### Calculated mean nearest-neighbour distance, density and formation energy of crystals that contain selenium

The table covers 7 crystals that contain selenium. Each row gives mean nearest-neighbour distance, density and formation energy as calculated with PBE, using CP2K 2026.2.

| crystal | structure | mean nearest-neighbour distance (Å) | density (g/cm³) | formation energy (eV/atom) |
|---|---|---|---|---|
| Hg7Te5Se2 | R3m | 2.82 | 7.333 | -0.17 |
| GeSnTeSe | Cm | 2.81 | 5.705 | -0.25 |
| GaInBi2Se6 | P-6m2 | 2.73 | 6.013 | -0.31 |
| TiSnSe4 | I-4m2 | 2.58 | 4.594 | -0.48 |
| CrReSe6 | P4/m | 2.41 | 6.129 | 0.08 |
| Zn2SeS | P6_3mc | 2.39 | 4.564 | -0.77 |
| LuVSe4 | I4_1/amd | 2.38 | 5.482 | -0.94 |

The formation energy and the density mostly go together. A higher formation energy usually comes with a higher density. GeSnTeSe and GaInBi2Se6 go against this: GeSnTeSe has the higher formation energy (-0.25 eV/atom against -0.31 eV/atom), yet its density is lower, 5.705 g/cm³ against 6.013 g/cm³.